**Computed degree of spin polarisation near the Fermi level and density of states near the Fermi level for a set of crystals that contain tantalum**

Using SIESTA, we computed the degree of spin polarisation near the Fermi level and density of states near the Fermi level of 6 crystals that contain tantalum at the vdW-DF-C09 level. The results are listed in the table. Structural relaxation had been carried out separately with PBEsol before the properties were computed. The mean atomic mass listed in the table is not a calculated quantity but follows directly from the chemical formula.

```
crystal     structure  degree of spin polarisation (%)  DOS within 0.2 eV of the Fermi level (states/eV per atom)  mean atomic mass (u)
NaLaTaFeO6      F-43m                             7.64                                                      0.294                 49.47
TaCrO4           Cmmm                            97.37                                                      0.127                 49.49
KLaTaFeO6       F-43m                             7.50                                                      0.243                 51.08
TaMnB2           Amm2                            34.91                                                      0.554                 64.38
Ta2MnFe        P4/mmm                            57.58                                                      0.660                118.17
TaCo          WC type                            16.29                                                      1.439                119.94
```

The highest degree of spin polarisation near the Fermi level in the table belongs to TaCrO4 (97.37 %) and the lowest degree of spin polarisation near the Fermi level to KLaTaFeO6 (7.50 %). The mean atomic mass does not follow the degree of spin polarisation near the Fermi level in any clear way across the table.